### Calculated ionisation energy, minimum direct gap and surface energy for films with (11-20) faces

PBEsol calculations in GPAW 26.7.0 gave the ionisation energy, minimum direct gap and surface energy listed here for 11 films with (11-20) faces.

| crystal | crystal structure | film | ionisation energy (eV) | minimum direct gap (eV) | surface energy (J/m²) |
|---|---|---|---|---|---|
| NaTlF2(11-20) | R-3m | 7.0 Å | 5.372 | 3.09 | 0.277 |
| Al2O3(11-20) | R-3c | 4.8 Å | 6.735 | 3.01 | 2.051 |
| NaNbO3(11-20) | R3c | 11.0 Å | 6.515 | 2.53 | 0.911 |
| Cs2TiBr3Cl3(11-20) | R3m | 7.4 Å | 6.489 | 1.91 | 0.086 |
| GaP(11-20) | wurtzite | 7.7 Å | 5.531 | 1.90 | 0.803 |
| ZnCdTe2(11-20) | P3m1 | 8.8 Å | 5.392 | 1.84 | 0.237 |
| ZnCdTeSe(11-20) | P3m1 | 8.6 Å | 5.575 | 1.68 | 0.292 |
| MgS2(11-20) | R-3m | 5.9 Å | 4.819 | 1.35 | 0.676 |
| AlIn2Sb3(11-20) | P3m1 | 4.5 Å | 4.946 | 1.33 | 0.419 |
| Ge2SnS3(11-20) | P3m1 | 7.7 Å | 4.743 | 0.93 | 0.253 |
| ZnSnN2(11-20) | P3m1 | 6.8 Å | 5.279 | 0.20 | 1.289 |

In ionisation energy, the table spanned 4.743 eV (Ge2SnS3(11-20)) to 6.735 eV (Al2O3(11-20)). A tendency showed between minimum direct gap and ionisation energy: the two mostly rose together.

NaTlF2(11-20) and Cs2TiBr3Cl3(11-20) did not fit the tendency. NaTlF2(11-20) had the larger minimum direct gap, 3.09 eV against 1.91 eV, and still the lower ionisation energy, 5.372 eV against 6.489 eV. A further case was recorded for MgS2(11-20) and ZnSnN2(11-20). Of the two, MgS2(11-20) had the larger minimum direct gap, at 1.35 eV against 0.20 eV. Its ionisation energy, however, was lower: 4.819 eV for MgS2(11-20) against 5.279 eV for ZnSnN2(11-20).